For 16 crystals of 5 elements, the band gap, density and formation energy were calculated with PBEsol using the unnamed code. The results are given in the table. Values of the mean atomic mass were obtained from the formula, not from the calculations.

| crystal | band gap (eV) | mean atomic mass (u) | density (g/cm³) | formation energy (eV/atom) |
|---|---|---|---|---|
| InGe2Sb3Te4Se4 (Cm) | 0.00 | 103.7 | 6.124 | -0.109 |
| In4Ni5Cu2Ag2Pd3 (Cm) | 0.00 | 88.4 | 10.248 | -0.137 |
| Zr2Nb3SiCN3 (Cm) | 0.00 | 54.3 | 7.035 | -0.943 |
| Ga4In8Sb10PN (P3m1) | 0.00 | 102.5 | 5.652 | 0.008 |
| Ga2In2Bi2SbAs (R3m) | 0.00 | 123.0 | 6.439 | 0.025 |
| Cd2Cu4Si2Te3Se5 (Cm) | 0.00 | 82.1 | 5.634 | -0.180 |
| Co3Ni3Sn4Te3S (Cm) | 0.00 | 88.8 | 8.243 | -0.166 |
| Al2Ga4In6As9N3 (P3m1) | 0.00 | 72.4 | 5.423 | -0.062 |
| TiTa2RuPb4O12 (I4/mmm) | 0.00 | 76.6 | 10.027 | -2.016 |
| HfTi2Nb3C5N (Cm) | 0.00 | 52.3 | 8.051 | -0.952 |
| AlGa10InAs2P10 (P1) | 0.47 | 54.1 | 4.255 | -0.235 |
| Y3AlGa2In2N8 (Cm) | 1.32 | 48.4 | 6.675 | -0.734 |
| BaSrZrPbO6 (Pmmm) | 1.72 | 61.9 | 6.952 | -2.539 |
| BaSrZrTiO6 (P4/nmm) | 2.41 | 46.0 | 5.795 | -3.297 |
| Sr4Zr2HfTiO12 (P4/m) | 2.81 | 47.6 | 6.002 | -3.342 |
| ZrHfSnPb3O9 (Cm) | 2.97 | 76.9 | 9.013 | -2.196 |

In4Ni5Cu2Ag2Pd3 has the highest density of all entries, 10.248 g/cm³, while AlGa10InAs2P10 has the lowest density, 4.255 g/cm³. No clear relation between the formation energy and the density is apparent in this table. The 3 crystals that contain lead have a mean density of 8.664 g/cm³, compared with 6.583 g/cm³ for the others.